# Lattice parameter c and Grüneisen parameter of crystals of space group R-3m that contain phosphorus

The table lists 8 crystals of space group R-3m that contain phosphorus with their lattice parameter c and Grüneisen parameter. All values were calculated with PBEsol in Quantum ESPRESSO.

```
crystal  c (Å)  Grüneisen parameter at 300 K
Al2SbP   19.82                          1.73
Ba2PCl   22.39                          1.54
Ba2PI    24.59                          1.41
Ca2PCl   19.94                          1.69
Ca2PBr   20.78                          1.54
Ca2PI    21.96                          1.47
Al2AsP   18.15                          1.79
Al2PN    16.59                          2.37
```

The Grüneisen parameter ranges from 1.41 for Ba2PI to 2.37 for Al2PN. On the whole, a crystal with a larger lattice parameter c has a smaller Grüneisen parameter. This is a tendency, not a law. Ba2PCl is an exception. Its lattice parameter c is larger than that of Ca2PI (22.39 Å against 21.96 Å). Yet its Grüneisen parameter is larger: 1.54 against 1.47. Split the table in two. The 3 crystals that contain aluminium have a mean Grüneisen parameter of 1.96. The others have a mean of 1.53. Look at this series, where one element moves down a group: Ca2PCl 1.69, Ca2PBr 1.54, Ca2PI 1.47. The Grüneisen parameter falls at every step.